This memo reports formation energy, mean nearest-neighbour distance and minimum direct gap for 11 crystals of space group Cm. All values come from PBEsol calculations in VASP 6.6.1.

| crystal | formation energy (eV/atom) | mean nearest-neighbour distance (Å) | minimum direct gap (eV) |
|---|---|---|---|
| Ge2Bi2Te5 | −0.10 | 2.87 | 0.3 |
| Zn3HgSe4 | −0.53 | 2.47 | 0.5 |
| RbGeI2Br | −1.03 | 2.87 | 0.7 |
| B5P4N | −0.39 | 1.81 | 1.1 |
| Na3AgH4O4 | −1.13 | 1.43 | 1.2 |
| YInN2 | −0.88 | 2.34 | 1.3 |
| HfTiN2O | −2.14 | 2.02 | 1.7 |
| Al5As3P2 | −0.49 | 2.41 | 1.7 |
| Mg2Zn2SiGeO8 | −2.10 | 1.78 | 2.1 |
| ZrSnPb2O6 | −2.04 | 2.11 | 2.5 |
| ZrHfSi2O8 | −3.10 | 1.78 | 4.5 |

A larger minimum direct gap usually goes with a lower formation energy in this set. One exception is Al5As3P2 compared with RbGeI2Br. Its minimum direct gap is larger (1.7 eV against 0.7 eV), while its formation energy is higher (−0.49 eV/atom against −1.03 eV/atom). Crystals that contain oxygen, 5 in all, average −2.10 eV/atom in formation energy, against −0.57 eV/atom for the remainder.